# Data set of crystals of space group Amm2: mean nearest-neighbour distance and Poisson's ratio

For 11 crystals of space group Amm2 we calculated the mean nearest-neighbour distance and Poisson's ratio with SevenNet-0, using SevenNet, and collected the results in the table below.

\begin{tabular}{lrr}
\hline
crystal & mean nearest-neighbour distance (Å) & Poisson's ratio \\
\hline
FeCoB2 & 1.9611 & 0.3485 \\
VMnAlB2 & 2.0189 & 0.3747 \\
TiSnPb2O6 & 2.0440 & 0.2877 \\
Sc4ZrHfO10 & 2.0580 & 0.3292 \\
Ta2NbVN4 & 2.1772 & 0.3269 \\
ZrHfS3O & 2.3249 & 0.3156 \\
MnNi2Pd3Ge3 & 2.4893 & 0.4158 \\
Ta2Nb2WMoP6 & 2.4915 & 0.3413 \\
MnFe3CoNiPt2 & 2.5180 & 0.2815 \\
In4As3P & 2.6225 & 0.3158 \\
NbW4MoSi8Ge4 & 2.6309 & 0.3625 \\
\hline
\end{tabular}

The Poisson's ratio ranges from 0.2815 for MnFe3CoNiPt2 to 0.4158 for MnNi2Pd3Ge3. Knowing the mean nearest-neighbour distance of a crystal in this table tells you little about its Poisson's ratio. With mean nearest-neighbour distances of 2.0189 Å and 2.0440 Å, VMnAlB2 and TiSnPb2O6 are nearly alike in this respect. Their Poisson's ratios, however, are 0.3747 and 0.2877. The mean Poisson's ratio is 0.3108 among the 3 crystals that contain oxygen and 0.3459 among the others.